Volume per atom, effective electron mass and density for a set of crystals that contain zinc

Below are 14 crystals that contain zinc with their volume per atom, effective electron mass and density, all calculated with PBE+D3 using VASP. Whether all these crystals can be made is not shown by such calculations, and some of them exist only on paper.

```
crystal       structure  volume per atom (Å³)  electron mass (mₑ)  density (g/cm³)
ZnGeN2             R-3m                   9.7               0.412             7.14
ZnSiN2             R-3m                   8.6               0.431             5.86
ZnCd3Te4          P-43m                  33.2               0.065             5.72
ZnTe        zinc blende                  28.4               0.086             5.63
ZnCd3Se4          P-43m                  27.1               0.066             5.51
Zn3CdTe2S2        P-4m2                  25.0               0.101             5.21
MgZn2CdO4          Amm2                  13.8               0.185             4.98
Mg3ZnSe4           Cmmm                  20.0               0.240             4.72
ZnCd3S4           P-43m                  23.7               0.135             4.65
MgZnTe2            P3m1                  30.8               0.125             4.65
Mg4ZnO5            Immm                   9.5               0.335             4.26
ZnS              P6_3mc                  19.5               0.177             4.15
Sr2ZnP2            Ibam                  24.6               0.571             4.08
ZnBe3SeS3           R3m                  16.2               0.388             3.42
```

Sr2ZnP2 has the largest effective electron mass in the table, 0.571 mₑ. ZnCd3Te4 has the smallest effective electron mass, 0.065 mₑ. As a tendency, the effective electron mass is smaller where the volume per atom is larger.

The tendency does not hold for Sr2ZnP2 against MgZn2CdO4. With a volume per atom of 24.6 Å³ against 13.8 Å³, Sr2ZnP2 still has an effective electron mass of 0.571 mₑ, which is larger than the 0.185 mₑ of MgZn2CdO4. Split the table: 4 crystals contain tellurium, with a mean effective electron mass of 0.094 mₑ. The others average 0.294 mₑ. Across ZnCd3S4 0.135 mₑ, ZnCd3Se4 0.066 mₑ, ZnCd3Te4 0.065 mₑ, where one element moves down its group, the effective electron mass drops step by step. A near-equal volume per atom (25.0 Å³ against 24.6 Å³) does not give Zn3CdTe2S2 and Sr2ZnP2 a similar effective electron mass. It is 0.101 mₑ for Zn3CdTe2S2 and 0.571 mₑ for Sr2ZnP2.